**Density, volume per atom and formation energy of crystals that contain indium**

Calculations with MACE-MPA-0 in MACE gave the density, volume per atom and formation energy of 13 crystals that contain indium, which are collected in the table. The column for mean atomic mass is obtained from the formula of each crystal and not from the calculations. Calculations of this kind do not show whether all of these crystals can be made, and some of them exist only on paper.

| crystal | structure | mean atomic mass (u) | density (g/cm³) | volume per atom (Å³) | formation energy (eV/atom) |
|---|---|---|---|---|---|
| NaIn | C2/m | 69 | 4.1 | 27.6 | -0.0979 |
| AlIn6As3P4 | R3m | 76 | 4.7 | 26.9 | -0.2651 |
| Na5InS4 | P2_1/m | 36 | 2.5 | 24.2 | -1.0273 |
| MgIn4P4O | P-43m | 62 | 4.9 | 20.9 | 0.0186 |
| Al3InAs2N2 | P3m1 | 47 | 4.4 | 17.6 | -0.4601 |
| In3Cu5O4 | Cm | 61 | 6.1 | 16.4 | -0.5465 |
| InNi2As | Pmn2_1 | 77 | 8.2 | 15.5 | -0.2231 |
| AlIn3N4 | R3m | 53 | 6.0 | 14.7 | -0.2399 |
| ScIn2Cu3O6 | P-3m1 | 47 | 5.6 | 13.9 | -1.6885 |
| TaInGe2O6 | P4/mmm | 54 | 6.5 | 13.8 | -1.6164 |
| ScGaInN3 | I4mm | 45 | 6.2 | 12.1 | -0.5011 |
| Sc3GaIn2N6 | C2/m | 43 | 6.1 | 11.8 | -0.8406 |
| AlInO3 | R3c | 38 | 6.0 | 10.6 | -2.3911 |

Among these crystals the formation energy is highest for MgIn4P4O (0.0186 eV/atom) and lowest for AlInO3 (-2.3911 eV/atom). In general, the formation energy is higher where the mean atomic mass is higher. Compared with ScGaInN3, TaInGe2O6 has a higher mean atomic mass, 54 u against 45 u. Its formation energy, however, is lower: -1.6164 eV/atom against -0.5011 eV/atom. A further exception concerns ScIn2Cu3O6 and Sc3GaIn2N6. ScIn2Cu3O6 has the higher mean atomic mass of the two (47 u against 43 u), yet its formation energy is lower than that of Sc3GaIn2N6 (-1.6885 eV/atom against -0.8406 eV/atom). Averaged over the 5 crystals that contain oxygen, the formation energy is -1.2448 eV/atom, against -0.4569 eV/atom for the remaining crystals.